Data: elastic constant C33, longitudinal speed of sound and formation energy of 11 crystals that contain copper, each value calculated in SevenNet with SevenNet-0.

```
crystal	structure	C33 (GPa)	longitudinal speed of sound (km/s)	formation energy (eV/atom)
CoNiCu	P3m1	270.9	5.151	0.0804
AlCuIr	P3m1	313.9	4.733	-0.2939
Mg4CuSe5	I4/mmm	101.6	4.669	-0.9421
NiCuPt2	P-6m2	309.1	4.501	-0.0714
Ti2CuAg	P3m1	193.9	4.406	-0.0231
Cu3Ir	R-3m	233.4	4.312	0.0918
HfZnCu2S4	I-42m	82.1	4.257	-0.7744
ThCu2H2	P6/mmm	159.0	4.183	-0.3024
MnAlInCu	P4mm	102.4	3.944	-0.0694
In5Ni4Cu	P4/m	131.8	3.914	-0.0889
CuSbSO	R3m	40.5	3.402	-0.5020
```

The longitudinal speed of sound ranges from 3.402 km/s for CuSbSO to 5.151 km/s for CoNiCu. Crystals with a higher longitudinal speed of sound mostly have a higher elastic constant C33 as well. Mg4CuSe5 and Cu3Ir run against this tendency. Mg4CuSe5 has the higher longitudinal speed of sound, 4.669 km/s against 4.312 km/s, but its elastic constant C33, 101.6 GPa, is lower than the 233.4 GPa of Cu3Ir. Cu3Ir and HfZnCu2S4 have nearly the same longitudinal speed of sound (4.312 km/s and 4.257 km/s) but clearly different values of elastic constant C33 (233.4 GPa and 82.1 GPa).

Calculations of this kind do not show whether all of these crystals can be made. Some of them exist only on paper.